## Crystals that contain lanthanum: calculated effective hole mass and band gap

For 8 crystals that contain lanthanum, the effective hole mass and band gap were computed with RPBE. The program used was SIESTA. The table summarises the results. It should be mentioned that the crystal structures were taken from an earlier relaxation with PBEsol.

| crystal | hole mass (mₑ) | band gap (eV) |
|---|---|---|
| LiLaW2Se8 (I-4) | 1.024 | 0.4 |
| CaLa3As3S (P-6m2) | 0.338 | 0.6 |
| SrLa3As3S (P-6m2) | 0.348 | 0.7 |
| BaLa3As3S (P-6m2) | 0.366 | 0.8 |
| LiLaW2S8 (I-4) | 1.313 | 0.9 |
| LaLuO3 (P-3m1) | 3.836 | 3.2 |
| LaYAl2O6 (I-42m) | 1.121 | 3.8 |
| LaYTa2O8 (C2) | 2.101 | 4.1 |

Among these crystals, the effective hole mass is largest for LaLuO3 and smallest for CaLa3As3S, with values of 3.836 mₑ and 0.338 mₑ respectively. Broadly speaking, the effective hole mass increases with the band gap in this set, so that a larger band gap generally means a larger effective hole mass. The tendency does not hold for every pair. Compare SrLa3As3S and LiLaW2Se8: SrLa3As3S has the larger band gap (0.7 eV against 0.4 eV), while its effective hole mass is smaller (0.348 mₑ against 1.024 mₑ).